Films that contain cadmium, minimum direct gap and ionisation energy

Below are 9 films that contain cadmium with their minimum direct gap and ionisation energy. All values were calculated in the unnamed plane-wave code at the PBEsol level.

```
crystal            crystal structure                    film  minimum direct gap (eV)  ionisation energy (eV)
CdTiO3(10-11)                    R-3                  17.3 Å                      2.9                   6.258
MgCd5SeS5(10-10)                P31m                  12.4 Å                      1.8                   6.114
CdGeN2(010)                   Pna2_1                   3.4 Å                      1.6                   5.729
ZnBe2CdTe3Se(010)                 Cm                   4.1 Å                      2.6                   5.626
Mg2CdHgTe4(11-20)               P3m1                   6.9 Å                      1.9                   5.489
Cd2TeSe(110)                       –  9 Å, Se at the surface                      1.2                   5.488
CdTe(110)                zinc blende                   6.9 Å                      1.5                   5.252
CdPb3Te4(11-20)                 R-3m                   9.0 Å                      0.9                   4.814
Cd2As3I(001)                    C2/c                   7.8 Å                      0.5                   4.780
```

There is a general tendency here for a higher ionisation energy to go with a larger minimum direct gap. MgCd5SeS5(10-10) goes against this: its ionisation energy is higher than that of ZnBe2CdTe3Se(010) (6.114 eV against 5.626 eV), yet its minimum direct gap of 1.8 eV is smaller than the 2.6 eV of ZnBe2CdTe3Se(010). CdTiO3(10-11) has the highest ionisation energy, at 6.258 eV. Cd2As3I(001) has the lowest, at 4.780 eV.